# Calculated work function and density of states near the Fermi level of films that contain silicon

Calculations with WC, carried out in SIESTA, give the work function and density of states near the Fermi level of the 14 films that contain silicon listed below. The crystal structures had been relaxed beforehand with PBEsol.

| crystal | crystal structure | film | work function (eV) | DOS within 0.2 eV of the Fermi level (states/eV per atom) |
|---|---|---|---|---|
| NiPdSi2(010) | Pmn2_1 | 16.1 Å | 4.73 | 0.40 |
| ZrCuSi2(100) | P4/nmm | 3.7 Å | 4.54 | 0.66 |
| TiSi(010) | Cmmm | 16.4 Å | 3.38 | 0.64 |
| MnSi(001) | P2_13 | 8.9 Å | 4.18 | 0.54 |
| Si3C(11-20) | R3m | 6.7 Å | 4.70 | 0.33 |
| NiPtSi2(110) | P4mm | 6.9 Å | 4.94 | 0.27 |
| CoSi2(111) | fluorite | 12.3 Å | 4.98 | 0.51 |
| TiSi2(100) | Fddd | 4.8 Å | 3.69 | 0.62 |
| TaNiSi(110) | half-Heusler | 9.9 Å | 4.53 | 0.38 |
| PdSi(100) | Pnma | 8.3 Å | 4.82 | 0.37 |
| ZrCuSiAs(100) | P4/nmm | 5.5 Å | 4.50 | 0.60 |
| Co2NiSi6(100) | Immm | 7.5 Å | 4.94 | 0.52 |
| HfNi2Si2(100) | I4/mmm | 9.3 Å | 4.50 | 0.70 |
| CoNiSi4(101) | P4/mmm | 9.2 Å | 5.02 | 0.22 |

Among these crystals, the largest work function belongs to CoNiSi4(101) (5.02 eV) and the smallest work function to TiSi(010) (3.38 eV). In most cases, a crystal with a higher density of states near the Fermi level has a smaller work function. Compared with MnSi(001), ZrCuSi2(100) has the higher density of states near the Fermi level (0.66 states/eV per atom against 0.54 states/eV per atom). Even so, its work function is larger: 4.54 eV against 4.18 eV. Averaged over the 3 crystals that contain cobalt, the work function is 4.98 eV. For the remaining crystals the mean is 4.41 eV.